### Calculated effective electron mass, band gap and mean nearest-neighbour distance of crystals that contain antimony

The effective electron mass, band gap and mean nearest-neighbour distance below were calculated for 8 crystals that contain antimony with PBE, using VASP.

```
crystal             electron mass (mₑ)  band gap (eV)  mean nearest-neighbour distance (Å)
AlBSbP (P3m1)                     0.27           0.68                                 2.17
Na2TaSbO6 (R-3)                   0.46           2.73                                 2.07
K3SbS4 (R3c)                      0.56           2.14                                 2.69
ZnSiSb2 (I-42d)                   0.02           0.31                                 2.63
Al4BiSb2As (I-42m)                0.06           0.64                                 2.60
K5Sr2Sb3 (I4/mmm)                 0.15           0.48                                 3.57
Ga7Sb3P4 (R3)                     0.04           0.61                                 2.45
ScBiSb2Te4Se2 (Pm)                0.41           0.74                                 2.86
```

By and large, the crystals with the larger band gap are also those with the larger effective electron mass. Against this tendency, the band gap of Na2TaSbO6 exceeds that of K3SbS4 (2.73 eV against 2.14 eV), while its effective electron mass is smaller: 0.46 mₑ against 0.56 mₑ.